The table below lists the calculated minimum direct gap and electron affinity of 9 films that contain sulfur. All values were obtained with HSE06@PBE in GPAW 26.7.0. The geometries were taken from an earlier relaxation with LDA.

```
crystal          crystal structure    film  minimum direct gap (eV)  electron affinity (eV)
K2S(111)              antifluorite  16.6 Å                    3.225                    0.89
ZrSO(001)                    P2_13  11.3 Å                    3.171                    2.12
LiAgS(100)                    Cmcm   9.0 Å                    3.019                    2.81
Zn2SeS(11-20)                 P3m1   7.7 Å                    3.566                    3.08
Pb3TeSeS(11-20)               P3m1   8.6 Å                    1.576                    3.45
Mg3ZnS4(110)                P4/mmm  12.7 Å                    2.670                    3.51
Cd2SeS(100)                 Pmn2_1   6.3 Å                    2.807                    3.69
Ag3AuS2(0001)                  R32  11.0 Å                    1.792                    4.54
In2S3(0001)                   R-3c   8.7 Å                    2.752                    4.73
```

At the upper end of the electron affinity column stands In2S3(0001) with 4.73 eV. At the lower end stands K2S(111) with 0.89 eV. When the crystals are compared pairwise, the one with the larger minimum direct gap mostly has the smaller electron affinity. An exception is found in In2S3(0001) and Pb3TeSeS(11-20). The minimum direct gap is 2.752 eV for In2S3(0001) and 1.576 eV for Pb3TeSeS(11-20), so In2S3(0001) has the larger minimum direct gap, while its electron affinity, 4.73 eV, is larger than that of Pb3TeSeS(11-20), 3.45 eV.